# Crystals of three elements compared by basal-plane thermal expansion coefficient at 300 K, elastic constant C13 and longitudinal speed of sound

Below are 6 crystals of three elements with their basal-plane thermal expansion coefficient at 300 K, elastic constant C13 and longitudinal speed of sound, as calculated using UPET with PET-OMAD-S.

```
crystal,structure,basal-plane thermal expansion coefficient at 300 K (×10⁻⁶/K),C13 (GPa),longitudinal speed of sound (km/s)
RbYS2,R-3m,14,25.3,4.64
Al2AsP,R-3m,31,70.3,6.19
NaSbN2,R-3m,9,27.5,5.93
Al3As2P,P3m1,4,38.6,6.09
KYS2,R-3m,15,24.1,5.09
BPO4,I-4,6,42.0,7.03
```

Where longitudinal speed of sound is higher, elastic constant C13 is usually higher too. Compare KYS2 with RbYS2. The longitudinal speed of sound of KYS2 is higher (5.09 km/s against 4.64 km/s), yet its elastic constant C13 (24.1 GPa) is lower than that of RbYS2 (25.3 GPa). Mean longitudinal speed of sound: 6.44 km/s for the 3 crystals that contain phosphorus, 5.22 km/s for all others. The highest longitudinal speed of sound in the table belongs to BPO4 (7.03 km/s), the lowest to RbYS2 (4.64 km/s).